### Table of volume per atom and bulk modulus for crystals that contain tin

For 8 crystals that contain tin, I calculated the volume per atom and bulk modulus with r2SCAN in the unnamed plane-wave code. The results are in the table below. The mean atomic mass is simply derived from the formula and is not a calculated result.

| crystal | structure | volume per atom (Å³) | mean atomic mass (u) | bulk modulus (GPa) |
|---|---|---|---|---|
| SnSe | P4_2/mmc | 30.213 | 98.84 | 34.5 |
| SnSe2 | Fd-3m | 27.249 | 92.22 | 37.2 |
| SiGe4Sn | P3m1 | 24.244 | 72.89 | 66.6 |
| Cs2SnCl6 | Fm-3m | 31.995 | 66.36 | 11.7 |
| SnC | rock salt | 13.376 | 65.36 | 154.8 |
| Si2GeSn | P4/mmm | 20.083 | 61.88 | 79.4 |
| Si7Ge8Sn | F-43m | 22.162 | 56.02 | 79.2 |
| Ti4Fe8SnC3 | Pm-3m | 10.638 | 49.56 | 242.4 |

If the crystals are ranked by bulk modulus, the ranking by volume per atom is precisely the opposite throughout.